### Bulk modulus and transverse speed of sound for a set of crystals of space group P422

For 6 crystals of space group P422, we calculated bulk modulus and transverse speed of sound with PBEsol, using the unnamed code. The results are given in the following table.

| crystal | bulk modulus (GPa) | transverse speed of sound (km/s) |
|---|---|---|
| Th8Cd3Cu | 75.5 | 1.6 |
| Th8CdCu3 | 80.0 | 1.6 |
| Ta8Ni3Pt | 238.6 | 2.5 |
| Ta8NiPt3 | 248.1 | 2.5 |
| Ta8BC3 | 281.8 | 3.1 |
| Ta8B3C | 270.7 | 3.4 |

When the crystals are compared pairwise, the one with the higher bulk modulus mostly has the higher transverse speed of sound too. Not every pair follows the rule. For Ta8BC3 the bulk modulus is 281.8 GPa and for Ta8B3C it is 270.7 GPa, yet the transverse speed of sound of Ta8BC3 (3.1 km/s) is lower than that of Ta8B3C (3.4 km/s).